We calculated the longitudinal speed of sound and volume per atom of 12 crystals that contain aluminium using MACE-MPA-0 as implemented in MACE 0.3.16. The table below collects the values.

| crystal | longitudinal speed of sound (km/s) | volume per atom (Å³) |
|---|---|---|
| AlPd8 (I4/mmm) | 4.5 | 15.20 |
| Al4B4Sb5As3 (P3m1) | 4.9 | 21.74 |
| HfTaAlC (P-6m2) | 5.2 | 15.44 |
| Al2GaBAs4 (Pmm2) | 5.3 | 21.06 |
| Al4Ni3Pt (R3) | 5.9 | 13.01 |
| AlCuO2 (R3m) | 5.9 | 11.57 |
| Al4CuRh (C2/m) | 6.1 | 14.21 |
| Ba2TaAlO6 (P4/mmm) | 6.2 | 13.39 |
| Al3InO6 (Pm) | 6.5 | 11.16 |
| Al5InWO12 (P1) | 7.3 | 9.98 |
| Sc2AlGaO6 (R3) | 8.2 | 10.51 |
| Sc2AlN3 (C2/m) | 9.9 | 10.56 |

The longitudinal speed of sound ranged from 4.5 km/s for AlPd8 to 9.9 km/s for Sc2AlN3. Broadly, the crystals with the higher longitudinal speeds of sound were those with the smaller volumes per atom. A counterexample came from Al2GaBAs4 and AlPd8: with 5.3 km/s the longitudinal speed of sound of Al2GaBAs4 was higher than the 4.5 km/s of AlPd8, but its volume per atom of 21.06 Å³ was larger than 15.20 Å³.